### Computed electron affinity, band gap and ionisation energy for films that contain aluminium

We ran PBE in VASP 6.6.1 on 7 films that contain aluminium. What came out is the electron affinity, band gap and ionisation energy you see in the table. Structures first, then these numbers. The structures were relaxed with PBEsol.

| crystal | crystal structure | film | electron affinity (eV) | band gap (eV) | ionisation energy (eV) |
|---|---|---|---|---|---|
| Al2B3N5(100) | C2 | 12.5 Å | 2.07 | 3.54 | 5.603 |
| AlInP2(11-20) | R3m | 10.0 Å | 4.36 | 1.09 | 5.446 |
| Al2Ga3P4N(11-20) | R3m | 5.6 Å | 4.82 | 0.57 | 5.391 |
| GaAlAs2(11-20) | R3m | 6.0 Å | 4.92 | 0.24 | 5.160 |
| AlGa4As3P2(100) | I-4m2 | 7.9 Å | 4.09 | 1.06 | 5.149 |
| AlGa2In3As3P3(010) | Cm | 18.3 Å | 4.00 | 0.83 | 4.831 |
| AlIn2Sb2P(010) | Imm2 | 8.8 Å | 4.10 | 0.41 | 4.507 |

The electron affinity and the band gap mostly pull in opposite directions. The crystals with the larger electron affinity tend to have the smaller band gap. The trend isn't perfect. Compare AlInP2(11-20) with AlGa2In3As3P3(010). Electron affinity: 4.36 eV and 4.00 eV. Band gap: 1.09 eV and 0.83 eV. So AlInP2(11-20) has the larger electron affinity, but its band gap is larger. The band gap runs from 0.24 eV for GaAlAs2(11-20) up to 3.54 eV for Al2B3N5(100). Average the band gap over the 4 crystals that contain gallium. You get 0.68 eV. Over the rest, 1.68 eV.